Calculated band gaps of crystals of space group I4mm

The band gaps given below for 6 crystals of space group I4mm were obtained from PBEsol calculations performed with GPAW 26.7.0. The crystal structures had previously been relaxed with LDA. The mean atomic mass is fixed by the chemical formula and is therefore not a result of the calculations.

| crystal | band gap (eV) | mean atomic mass (u) |
|---|---|---|
| BaSrMoO4 | 0.0 | 55.0 |
| TiWO5 | 0.7 | 44.5 |
| KNa3Ga6 | 0.0 | 52.6 |
| YBiTeO2 | 0.9 | 91.5 |
| BaSrRuO4 | 0.0 | 55.7 |
| WSnO5 | 2.2 | 54.6 |

With a mean atomic mass of 55.0 u for BaSrMoO4 and 54.6 u for WSnO5, the two crystals are almost equal in this respect, but the band gap is 0.0 eV for BaSrMoO4 and 2.2 eV for WSnO5. We find no consistent trend linking the band gap to the mean atomic mass among the entries listed.